### Density and volume per atom computed for crystals that contain beryllium

Values of density and volume per atom for 17 crystals that contain beryllium follow. They were calculated with PBE in VASP 6.6.1. Mean atomic masses follow from the formulas, not from the calculations.

| crystal | density (g/cm³) | volume per atom (Å³) | mean atomic mass (u) |
|---|---|---|---|
| BePt3 (Cu3Au type) | 17.5 | 14.1 | 148.6 |
| ErBe (P6/mmm) | 6.5 | 22.6 | 88.1 |
| Be2Cd (Immm) | 5.5 | 13.1 | 43.5 |
| ZnBe3Te4 (P-43m) | 5.2 | 23.9 | 75.4 |
| BeSe (rock salt) | 4.9 | 14.9 | 44.0 |
| Zn2BeS2O (P6/mmm) | 4.5 | 13.5 | 36.6 |
| ZrBeF4 (F-43m) | 4.5 | 10.9 | 29.4 |
| Be4Cd4Te5O3 (P1) | 4.3 | 28.2 | 73.2 |
| Be3As2 (P-3m1) | 4.2 | 13.8 | 35.4 |
| Be5Te (P31m) | 3.5 | 13.8 | 28.8 |
| Be7Te (P-6m2) | 3.4 | 11.5 | 23.8 |
| Be4Ga2C (P4mm) | 3.2 | 14.1 | 26.8 |
| LaBe2 (P4/mmm) | 2.6 | 32.8 | 52.3 |
| Be2P (Cc) | 2.3 | 11.6 | 16.3 |
| MgBe2F4 (Cmme) | 2.2 | 12.6 | 16.9 |
| Be3H2 (R-3m) | 1.5 | 6.3 | 5.8 |
| LiBe (P1) | 1.1 | 12.0 | 8.0 |

BePt3 has the highest density (17.5 g/cm³), LiBe the lowest density (1.1 g/cm³). A higher mean atomic mass tends to go with a higher density, with some exceptions. Compared with ZrBeF4, LaBe2 has the higher mean atomic mass (52.3 u against 29.4 u), yet its density of 2.6 g/cm³ is lower than the 4.5 g/cm³ of ZrBeF4. LaBe2 has heavier atoms yet is less dense than ZrBeF4, because they take up more room: 32.8 Å³ per atom against 10.9 Å³. Be4Cd4Te5O3 and Be2Cd also depart from the tendency: the mean atomic mass of Be4Cd4Te5O3 is higher (73.2 u against 43.5 u), but its density is lower (4.3 g/cm³ against 5.5 g/cm³). The volume per atom of Be4Cd4Te5O3 is 28.2 Å³, against 13.1 Å³ for Be2Cd. This is why Be4Cd4Te5O3 is less dense than Be2Cd despite its heavier atoms.

As is usual for PBE, volumes are slightly overestimated and densities slightly underestimated.